The table holds calculated work function and density of states near the Fermi level. It covers 14 films with (110) faces. The calculations used PBE in CP2K. The atomic positions and cells were relaxed with PBEsol before this step.

```
crystal	crystal structure	film	work function (eV)	DOS within 0.2 eV of the Fermi level (states/eV per atom)
Ta2V(110)	I4/mmm	6.7 Å	4.90	1.30
MgRh(110)	CsCl type	6.5 Å	4.37	1.00
Al2RhRu(110)	P4/mmm	4.2 Å	4.85	0.99
ScVAl2(110)	Pmmm	4.6 Å	4.02	0.89
Li2ScAg2(110)	C2/m	6.9 Å	2.87	0.69
NbO(110)	Pm-3m	7.9 Å	3.28	0.66
Sn(110)	I4_1/amd	10.3 Å	4.28	0.62
ZrRu(110)	CsCl type	13.7 Å	4.25	0.60
ZrN(110)	rock salt	8.1 Å	2.81	0.51
TiN(110)	rock salt	5.9 Å	3.23	0.48
Al2NiRu(110)	P4/mmm	12.6 Å	4.92	0.47
CoSi2(110)	fluorite	15.0 Å	4.96	0.46
Nb6C5(110)	C2/m	13.5 Å	3.20	0.42
Ti2CN(110)	P4/mmm	8.5 Å	3.46	0.26
```

In this table the work function and the density of states near the Fermi level show no clear relation. The largest work function belongs to CoSi2(110), at 4.96 eV. The smallest work function belongs to ZrN(110), at 2.81 eV. Crystals that contain nitrogen: 3 entries, mean work function 3.17 eV. All others: mean work function 4.17 eV.